# Crystals of space group R-3: volume per atom and formation energy

This table holds calculated volume per atom and formation energy for 11 crystals of space group R-3. The method is PBE+U, and the program is VASP 6.6.1.

| crystal | volume per atom (Å³) | formation energy (eV/atom) |
|---|---|---|
| SrMn2Fe2O8 | 13.64 | −1.91 |
| KCoAsO4 | 15.63 | −1.82 |
| MnAg3F6 | 15.87 | −1.83 |
| Mn7CoO12 | 10.40 | −1.80 |
| MnCdC2O6 | 11.37 | −1.89 |
| MnSnO3 | 12.53 | −2.08 |
| Li2CoNiF6 | 10.85 | −2.68 |
| Cd3CoC4O12 | 11.42 | −1.74 |
| CrPtO3 | 11.32 | −1.32 |
| La2NiGeO6 | 12.05 | −2.88 |
| SrMn2Bi2O8 | 17.78 | −1.76 |

Sorting by formation energy does not bring the volume per atom into any clear order. Cd3CoC4O12 (formation energy −1.74 eV/atom) and SrMn2Bi2O8 (formation energy −1.76 eV/atom) are nearly level in formation energy. In volume per atom they differ clearly, 11.42 Å³ against 17.78 Å³. The volume per atom ranges from 10.40 Å³ for Mn7CoO12 up to 17.78 Å³ for SrMn2Bi2O8.